**Calculated maximum shift of a host atom and density of states near the Fermi level for point defects in crystals that contain carbon**

We calculated the maximum shift of a host atom and density of states near the Fermi level of 10 point defects in crystals that contain carbon with PBEsol, using the unnamed plane-wave code, and list them in the table.

```
crystal     crystal structure                                               defect  max. shift of a host atom (Å)  DOS within 0.4 eV of the Fermi level (states/eV per atom)
Hf2TiC3                I4/mmm  C vacancy (next to 2 Hf and 4 Ti), cell of 29 atoms                           0.15                                                      0.212
Hf2CN                    R-3m                    N-on-C antisite, cell of 52 atoms                           0.02                                                      0.222
Hf2CO                    R-3m                     N interstitial, cell of 29 atoms                           1.97                                                      0.228
Hf3Ti3C2N4                 Cm   Hf vacancy (next to 3 C and 3 N), cell of 35 atoms                           0.14                                                      0.242
Hf3Al4C6                 R-3m           Hf vacancy (site 2 of 2), cell of 51 atoms                           0.09                                                      0.256
Ti6AlSiC4               P-6m2            C vacancy (site 2 of 2), cell of 47 atoms                           0.07                                                      0.361
Nb2AsC               P6_3/mmc                   As-on-C antisite, cell of 32 atoms                           0.23                                                      0.366
WMoC                 P2_12_12   C vacancy (next to 4 Mo and 2 W), cell of 23 atoms                           0.06                                                      0.528
TiNbC                    P3m1                          C vacancy, cell of 26 atoms                           0.11                                                      0.786
NbVC2                   P-6m2                   Nb-on-V antisite, cell of 36 atoms                           0.08                                                      0.788
```

Knowing the maximum shift of a host atom of one of these crystals tells us little about its density of states near the Fermi level. The maximum shift of a host atom ranges from 0.02 Å for the N-on-C antisite in Hf2CN up to 1.97 Å for the N interstitial in Hf2CO.